Calculated with r2SCAN in VASP, the maximum shift of a host atom, maximum atomic spin moment and maximum gap near the Fermi level of 6 oxygen vacancies are summarized in the following table.

| crystal | crystal structure | defect | max. shift of a host atom (Å) | max. spin moment of an atom (μB) | max. gap near the Fermi level (eV) |
|---|---|---|---|---|---|
| MnO | R-3m | O vacancy, cell of 27 atoms | 0.06 | 4.45 | 1.3 |
| MgV2O6 | C2/m | O vacancy (2-fold site), cell of 26 atoms | 0.37 | 1.61 | 1.9 |
| MnAl2O4 | spinel | O vacancy, cell of 27 atoms | 0.32 | 4.46 | 1.9 |
| MgTiO3 | C2/m | O vacancy (3-fold site), cell of 29 atoms | 0.15 | 0.60 | 2.2 |
| Ba3MgNb2O9 | P-3m1 | O vacancy (next to 2 Nb), cell of 29 atoms | 0.07 | 0.00 | 2.4 |
| Ba2CaWO6 | I4/m | O vacancy (6-fold site), cell of 29 atoms | 0.12 | 0.01 | 2.6 |

Crystals with a larger maximum atomic spin moment tend to have a smaller maximum gap near the Fermi level. Exceptions do occur. The O vacancy in MnAl2O4 has a larger maximum atomic spin moment than the O vacancy in MnO (4.46 μB against 4.45 μB), yet its maximum gap near the Fermi level is larger (1.9 eV against 1.3 eV). The O vacancy in Ba2CaWO6 shows the largest maximum gap near the Fermi level in the set, 2.6 eV, and the O vacancy in MnO the smallest, 1.3 eV.